For 10 crystals that contain copper, the maximum zone-centre phonon frequency without LO shift and minimum optical phonon frequency given below were obtained from MACE-MPA-0 calculations carried out in MACE. The mean atomic mass listed in the table is obtained from the formula and does not depend on the calculations.

```json
[
  {"crystal": "Mg3Cu2O5", "structure": "Immm", "max. phonon at Γ, no LO shift (cm⁻¹)": 472.2, "mean atomic mass (u)": 28.0, "min. optical phonon at Γ (cm⁻¹)": 56},
  {"crystal": "K2NbCuO4", "structure": "P-6m2", "max. phonon at Γ, no LO shift (cm⁻¹)": 795.3, "mean atomic mass (u)": 37.3, "min. optical phonon at Γ (cm⁻¹)": -87},
  {"crystal": "ZnCu2GeSe4", "structure": "I-42m", "max. phonon at Γ, no LO shift (cm⁻¹)": 242.7, "mean atomic mass (u)": 72.6, "min. optical phonon at Γ (cm⁻¹)": 62},
  {"crystal": "AlCuTe2", "structure": "P3m1", "max. phonon at Γ, no LO shift (cm⁻¹)": 323.7, "mean atomic mass (u)": 86.4, "min. optical phonon at Γ (cm⁻¹)": 40},
  {"crystal": "Al3Cu2Pt", "structure": "P4/mmm", "max. phonon at Γ, no LO shift (cm⁻¹)": 330.3, "mean atomic mass (u)": 67.2, "min. optical phonon at Γ (cm⁻¹)": 81},
  {"crystal": "ScTi2CuO6", "structure": "I-42m", "max. phonon at Γ, no LO shift (cm⁻¹)": 834.5, "mean atomic mass (u)": 30.0, "min. optical phonon at Γ (cm⁻¹)": -256},
  {"crystal": "Zn2GaCuTe4", "structure": "I-42m", "max. phonon at Γ, no LO shift (cm⁻¹)": 185.3, "mean atomic mass (u)": 96.8, "min. optical phonon at Γ (cm⁻¹)": 55},
  {"crystal": "Fe5CuPt2", "structure": "Cmmm", "max. phonon at Γ, no LO shift (cm⁻¹)": 228.7, "mean atomic mass (u)": 91.6, "min. optical phonon at Γ (cm⁻¹)": 77},
  {"crystal": "MgCd2Cu3O6", "structure": "P3m1", "max. phonon at Γ, no LO shift (cm⁻¹)": 514.1, "mean atomic mass (u)": 44.6, "min. optical phonon at Γ (cm⁻¹)": 24},
  {"crystal": "InNi2Cu", "structure": "F-43m", "max. phonon at Γ, no LO shift (cm⁻¹)": 201.2, "mean atomic mass (u)": 73.9, "min. optical phonon at Γ (cm⁻¹)": 127}
]
```

Maximum zone-centre phonon frequency without LO shift and mean atomic mass are negatively correlated in this set: crystals whose maximum zone-centre phonon frequency without LO shift is higher mostly have a lower mean atomic mass. Compared with Mg3Cu2O5, K2NbCuO4 combines a higher maximum zone-centre phonon frequency without LO shift (795.3 cm⁻¹ versus 472.2 cm⁻¹) with a higher mean atomic mass (37.3 u versus 28.0 u), contrary to the tendency stated above. The mean maximum zone-centre phonon frequency without LO shift is 654.0 cm⁻¹ for the 4 crystals that contain oxygen and 252.0 cm⁻¹ for all other crystals in the table. The maximum zone-centre phonon frequency without LO shift ranges from 185.3 cm⁻¹ for Zn2GaCuTe4 to 834.5 cm⁻¹ for ScTi2CuO6.

A negative entry in the phonon frequency table denotes an imaginary frequency, and it follows that the structure is not stable in this form. Calculations such as these cannot establish that every crystal listed can be made. Some of them exist only on paper.